**Crystals of space group P3m1 that contain phosphorus: elastic constant C44, volume per atom and maximum zone-centre phonon frequency without LO shift**

We calculated the elastic constant C44, volume per atom and maximum zone-centre phonon frequency without LO shift of 12 crystals of space group P3m1 that contain phosphorus. The method was PBEsol, and the program was GPAW.

| crystal | C44 (GPa) | volume per atom (Å³) | max. phonon at Γ, no LO shift (cm⁻¹) |
|---|---|---|---|
| Al3P2N | 41.65 | 16.9 | 667 |
| Al3AsPN | 36.82 | 17.6 | 662 |
| MgCd2AsP | 22.45 | 20.8 | 217 |
| Al4As3P | 31.80 | 22.3 | 429 |
| ZnSnAsP | 21.26 | 23.6 | 322 |
| Al3SbAsP | 31.60 | 24.0 | 425 |
| AlInAsP | 27.65 | 24.0 | 381 |
| ZnPbAsP | 14.89 | 24.6 | 285 |
| In2AsP | 23.65 | 26.7 | 304 |
| AlInSbP | 22.65 | 27.0 | 405 |
| AlInBiP | 19.26 | 28.3 | 399 |
| CaPb2SbP | 12.35 | 29.6 | 239 |

There is a tendency for elastic constant C44 and maximum zone-centre phonon frequency without LO shift to move in the same direction. Crystals with a higher elastic constant C44 mostly show a higher maximum zone-centre phonon frequency without LO shift. In2AsP and AlInBiP run against this trend. In2AsP has the higher elastic constant C44 (23.65 GPa against 19.26 GPa). Yet its maximum zone-centre phonon frequency without LO shift is lower, at 304 cm⁻¹ against 399 cm⁻¹.

Averaged over the 7 crystals that contain aluminium, the elastic constant C44 is 30.20 GPa. Averaged over the rest, it is 18.92 GPa. In elastic constant C44, MgCd2AsP and AlInSbP are almost the same, with 22.45 GPa and 22.65 GPa. In maximum zone-centre phonon frequency without LO shift, they differ markedly, with 217 cm⁻¹ and 405 cm⁻¹.